Calculated density of states near the Fermi level and defect formation energy of point defects in crystals that contain titanium

For 7 point defects in crystals that contain titanium, density of states near the Fermi level and defect formation energy were computed at the LDA level using Quantum ESPRESSO 7.5 and are summarized in the table.

| crystal | crystal structure | defect | DOS within 0.4 eV of the Fermi level (states/eV per atom) | defect formation energy (eV) |
|---|---|---|---|---|
| TiNbAl6 | C2/m | H interstitial, cell of 25 atoms | 0.259 | 0.039 |
| ZrTiN2 | R-3m | O interstitial, cell of 33 atoms | 0.321 | 0.439 |
| TiPd2PtSi4 | Pm | Si-on-Pd antisite (11-fold site), cell of 32 atoms | 0.362 | 1.289 |
| Ti4CN3 | Pmmm | C-on-N antisite (site 1 of 2), cell of 32 atoms | 0.350 | 2.417 |
| TiN | I4/mmm | N vacancy, −4.5% biaxial strain in the (001) plane, cell of 31 atoms | 0.369 | 3.037 |
| TiIrRu2O8 | Cmm2 | O vacancy (site 3 of 4), cell of 23 atoms | 0.577 | 4.276 |
| Ti3WN4 | P-3m1 | N vacancy (next to 6 Ti), cell of 31 atoms | 0.462 | 4.360 |

The density of states near the Fermi level of the O vacancy in TiIrRu2O8, 0.577 states/eV per atom, is the maximum of the set. The minimum, 0.259 states/eV per atom, belongs to the H interstitial in TiNbAl6. The data show a general trend of density of states near the Fermi level rising with defect formation energy. Compared with the Si-on-Pd antisite in TiPd2PtSi4, the C-on-N antisite in Ti4CN3 has a higher defect formation energy (2.417 eV against 1.289 eV), while its density of states near the Fermi level is lower (0.350 states/eV per atom against 0.362 states/eV per atom). Defect energies are computed for neutral defects, using the pure elements as the reference for exchanged atoms.